**Crystals of space group I4/mmm: shear modulus and elastic constant C44**

For 14 crystals of space group I4/mmm, the shear modulus and elastic constant C44 were calculated with PET-OMat-S, using UPET, and the results are collected in the following table. The mean atomic mass given in the table is not a result of the calculations but follows directly from the formula.

```
crystal    shear modulus (GPa)  C44 (GPa)  mean atomic mass (u)
Fe4Ni3Pt                    92      124.6                    74
Co3Pd2Pt2                   75       90.2                   111
MnFe3Pt4                    73       99.8                   125
Ni2Cu2Ir                    70      103.8                    87
FeCo2Ni2                    66       89.2                    58
Ba3Sn2O7                    60       51.5                    63
Ga2Fe9Si                    56      130.4                    56
YScGe                       44       41.4                    69
Li2YB2C                     38       26.1                    23
EuMnSb2                     25       25.3                   113
SrLaBi                      20       21.2                   145
NaFe2Sb2                    11        7.9                    76
Zn5Te4S                      9        3.8                    87
AlPb2                        5        2.5                   147
```

At the extremes of the table are Ga2Fe9Si, whose elastic constant C44 of 130.4 GPa is the highest elastic constant C44 listed, and AlPb2, whose elastic constant C44 of 2.5 GPa is the lowest elastic constant C44. Crystals with a higher elastic constant C44 tend, on the whole, to have a higher shear modulus as well. One departure concerns Ga2Fe9Si and Co3Pd2Pt2. With an elastic constant C44 of 130.4 GPa, Ga2Fe9Si exceeds Co3Pd2Pt2 (90.2 GPa), while its shear modulus, at 56 GPa, is lower than that of Co3Pd2Pt2, at 75 GPa. A mean elastic constant C44 of 105.9 GPa is found for the 3 crystals that contain nickel, as against 45.5 GPa for the rest of the table.